We ran WC calculations in Quantum ESPRESSO for 18 crystals that contain oxygen. The table gives the resulting degree of spin polarisation near the Fermi level and maximum atomic spin moment for each of them. We took structures that had already been relaxed with PBE.

```
crystal    structure  degree of spin polarisation (%)  max. spin moment of an atom (μB)
Ba2CoMoO6      Fm-3m                              100                             2.578
Sr2RuSnO6       I4/m                               99                             1.072
Ni2CuO3        P-3m1                               58                             1.219
La2RuBiO6         R3                               99                             0.610
TiNbO4         I-4m2                               68                             0.340
Ba2TaFeO6     P4/mmm                               59                             3.374
VO2         P4_2/mnm                               93                             0.826
La2AlFeO6      Fm-3m                               22                             2.720
LaYTi2O6          Pm                               94                             0.476
Ca2NbFeO6     P4/mmm                               38                             2.991
Ba2FeMoO6      Fm-3m                              100                             3.568
Sr2MgReO6      Fm-3m                               60                             0.386
TaV2MoO6          R3                               76                             1.169
TiNbO4         P-4m2                               86                             0.364
VO2           rutile                               93                             0.824
La2AlRuO6     P4/mmm                               22                             0.363
FeNi2O3        P-3m1                               28                             3.414
La2CrFeO6        R-3                               12                             3.663
```

Among these crystals, La2CrFeO6 has the largest maximum atomic spin moment, at 3.663 μB, while TiNbO4 (I-4m2) has the smallest maximum atomic spin moment, at 0.340 μB. Across this set, knowing the degree of spin polarisation near the Fermi level of a crystal says little about its maximum atomic spin moment.